None of the numbers below were measured. The elastic constant C11, mean nearest-neighbour distance and transverse speed of sound of these 12 crystals that contain oxygen were calculated with PET-OMat-S+D3(BJ) in UPET.

| crystal | C11 (GPa) | mean nearest-neighbour distance (Å) | transverse speed of sound (km/s) |
|---|---|---|---|
| LuTaO4 (R-3m) | 401.64 | 2.098 | 3.32 |
| NaLaMgMoO6 (F-43m) | 258.55 | 2.086 | 2.88 |
| TaVO4 (R-3m) | 431.82 | 2.080 | 3.81 |
| K3Cr2CuO8 (P-3m1) | 88.07 | 1.921 | 2.57 |
| K3Cr2AgO8 (P-3m1) | 54.85 | 1.928 | 1.91 |
| AlInCu2O4 (R-3m) | 193.38 | 1.904 | 2.72 |
| LaScO3 (P-6m2) | 150.96 | 2.221 | 2.93 |
| ZnCdO2 (P3m1) | 137.78 | 2.034 | 2.02 |
| MgO (wurtzite) | 190.08 | 1.975 | 3.86 |
| Al6MoO12 (R-3) | 376.99 | 1.871 | 5.13 |
| Al6TeO12 (R-3) | 373.74 | 1.879 | 5.00 |
| LuHO2 (Pa-3) | 236.65 | 1.473 | 2.74 |

Of all the crystals here, TaVO4 has the highest elastic constant C11 (431.82 GPa) and K3Cr2AgO8 the lowest (54.85 GPa). There is a clear tendency here for a higher elastic constant C11 to come with a higher transverse speed of sound. The trend does not hold for NaLaMgMoO6 and MgO. With 258.55 GPa against 190.08 GPa, NaLaMgMoO6 is the one whose elastic constant C11 is higher, but its transverse speed of sound is lower (2.88 km/s against 3.86 km/s). LuTaO4 and Al6TeO12 break the pattern too: LuTaO4 has the higher elastic constant C11 (401.64 GPa against 373.74 GPa), yet its transverse speed of sound is lower than that of Al6TeO12 (3.32 km/s against 5.00 km/s).